**Values of volume per atom and density calculated for crystals that contain cobalt**

We calculated the volume per atom and density of 12 crystals that contain cobalt with r2SCAN in GPAW and list the results below.

| crystal | volume per atom (Å³) | density (g/cm³) |
|---|---|---|
| FeCoW4B4 (C2/m) | 10.2 | 14.5 |
| TaCo (CsCl type) | 14.6 | 13.7 |
| HfCo2 (cubic Laves) | 13.2 | 12.5 |
| TaNbCo3Ru3 (P4mm) | 13.2 | 11.8 |
| Co12W (Im-3) | 11.6 | 9.8 |
| CrCo2Ge (Heusler) | 11.5 | 8.7 |
| Al5CoRh4 (P4/m) | 13.0 | 7.7 |
| CoN (zinc blende) | 9.4 | 6.4 |
| Mn2AlCo (F-43m) | 13.0 | 6.3 |
| Co4NiSi10 (Immm) | 12.7 | 5.0 |
| CoNi3Si8 (P4/mmm) | 12.9 | 4.9 |
| KCoF3 (P4/mmm) | 13.3 | 3.9 |

The density and the volume per atom show no clear relation in this table. Density equals the mean atomic mass divided by the volume per atom. With mass in u and volume in Å³, multiplying by 1.6605 gives the density in g/cm³.